### Table: Debye temperature, longitudinal speed of sound and elastic constant C33 of crystals of two elements

Here are Debye temperature, longitudinal speed of sound and elastic constant C33 for 9 crystals of two elements. None of these are measured. They were calculated with PET-OMat-S in UPET.

```
crystal	elastic Debye temperature (K)	longitudinal speed of sound (km/s)	C33 (GPa)
TiAs (P6_3/mmc)	437	5.979	192
ZrO2 (I4/m)	402	5.230	160
Fe2Te3 (P-31c)	266	3.962	93
Zn3Pt2 (P6_3/mmc)	167	3.441	193
Ge4C (I-4m2)	395	5.369	134
HfBe12 (I4/mmm)	884	8.492	255
Ga2Cu (P4/mmm)	218	3.830	99
MnNi4 (I4/mmm)	481	5.192	226
CaLi2 (P6_3/mmc)	210	4.098	21
```

Crystals with a higher Debye temperature mostly have a higher longitudinal speed of sound as well. Compare MnNi4 with Ge4C. MnNi4 has the higher Debye temperature: 481 K against 395 K. Its longitudinal speed of sound is lower, though: 5.192 km/s against 5.369 km/s.